# Substitution energy and change in volume per atom of point defects in crystals that contain selenium

This table covers 10 point defects in crystals that contain selenium. For each, the substitution energy and change in volume per atom were computed with PET-OMat-S+D3(BJ). UPET 0.3.1 was used.

```json
[
  {"crystal": "Sb2Te2Se", "crystal structure": "R3m", "defect": "Si-doped, cell of 35 atoms", "substitution energy (eV)": 0.418, "change in volume (%)": -1.60},
  {"crystal": "InSe", "crystal structure": "P-6m2", "defect": "Ir-doped, cell of 32 atoms", "substitution energy (eV)": 2.808, "change in volume (%)": -1.38},
  {"crystal": "BiSeI", "crystal structure": "Pnma", "defect": "Te-doped, cell of 24 atoms", "substitution energy (eV)": 1.508, "change in volume (%)": -1.29},
  {"crystal": "InCdAgSe3", "crystal structure": "Cm", "defect": "Au-doped, cell of 36 atoms", "substitution energy (eV)": 1.621, "change in volume (%)": -0.85},
  {"crystal": "WSnSeS3", "crystal structure": "P3m1", "defect": "As-doped, −1% biaxial strain in the (0001) plane, cell of 24 atoms", "substitution energy (eV)": 1.169, "change in volume (%)": -0.49},
  {"crystal": "ZrSe2", "crystal structure": "CdI2 type", "defect": "Hf-doped, cell of 27 atoms", "substitution energy (eV)": 0.022, "change in volume (%)": -0.05},
  {"crystal": "Mo4Se3S5", "crystal structure": "P3m1", "defect": "W-doped, cell of 36 atoms", "substitution energy (eV)": 0.293, "change in volume (%)": 0.10},
  {"crystal": "GaSe", "crystal structure": "R3m", "defect": "Cl-doped, −1% biaxial strain in the (0001) plane, cell of 28 atoms", "substitution energy (eV)": -0.196, "change in volume (%)": 0.51},
  {"crystal": "HfSn2SeS5", "crystal structure": "P3m1", "defect": "Te-doped, cell of 36 atoms", "substitution energy (eV)": 0.720, "change in volume (%)": 1.14},
  {"crystal": "WMoSe4", "crystal structure": "P-6m2", "defect": "Bi-doped, cell of 24 atoms", "substitution energy (eV)": 4.726, "change in volume (%)": 4.61}
]
```

In this table, no clear relation is seen between substitution energy and change in volume per atom. Of all entries, the change in volume per atom of Bi-doped WMoSe4 is largest (4.61 %). That of Si-doped Sb2Te2Se is smallest (-1.60 %). Neutral defects are considered. The energies are for atoms exchanged with the pure elements.